Calculations with PBE in VASP yield the maximum gap near the Fermi level, maximum shift of a host atom and defect formation energy for 12 hydrogen interstitials. These values make up the table.

| crystal | crystal structure | defect | max. gap near the Fermi level (eV) | max. shift of a host atom (Å) | defect formation energy (eV) |
|---|---|---|---|---|---|
| AlIn2N3 | Cmc2_1 | H interstitial, cell of 25 atoms | 0.51 | 0.2 | 1.40 |
| Ga2AsP | P-4m2 | H interstitial, +1% biaxial strain in the (001) plane, cell of 33 atoms | 0.74 | 0.5 | 1.66 |
| TiSiC2 | P6_3mc | H interstitial, cell of 33 atoms | 1.04 | 0.8 | 0.60 |
| Lu2CdS4 | spinel | H interstitial, cell of 29 atoms | 1.32 | 0.3 | 1.64 |
| GaInO3 | R-3 | H interstitial, cell of 41 atoms | 1.38 | 0.4 | 0.85 |
| AlInS3 | R3c | H interstitial, cell of 31 atoms | 1.47 | 0.2 | 1.39 |
| ZrO2 | fluorite | H interstitial, cell of 25 atoms | 1.49 | 0.0 | 2.85 |
| SiC | P6_3mc | H interstitial, cell of 49 atoms | 1.62 | 0.1 | 3.00 |
| PbSb2O6 | P-31m | H interstitial, cell of 28 atoms | 1.76 | 0.3 | 0.94 |
| NaLiNb2O6 | R3 | H interstitial, cell of 41 atoms | 3.22 | 0.5 | 1.28 |
| SiGeO4 | Pc | H interstitial, cell of 25 atoms | 3.35 | 0.3 | 1.79 |
| LiF | I4/mmm | H interstitial, +0.5% biaxial strain in the (001) plane, cell of 33 atoms | 3.51 | 0.2 | 3.63 |

Of all crystals in the table, the H interstitial in LiF has the highest defect formation energy, at 3.63 eV. The lowest defect formation energy belongs to the H interstitial in TiSiC2, at 0.60 eV. As a rule, a higher defect formation energy goes with a smaller maximum shift of a host atom, though the rule need not hold for every pair. The H interstitial in Ga2AsP and the H interstitial in PbSb2O6 form an exception. The defect formation energy of the H interstitial in Ga2AsP (1.66 eV) is higher than that of the H interstitial in PbSb2O6 (0.94 eV). Even so, the maximum shift of a host atom of the H interstitial in Ga2AsP (0.5 Å) is larger than that of the H interstitial in PbSb2O6 (0.3 Å).

The defects are neutral. Their energies refer to atoms exchanged with the pure elements.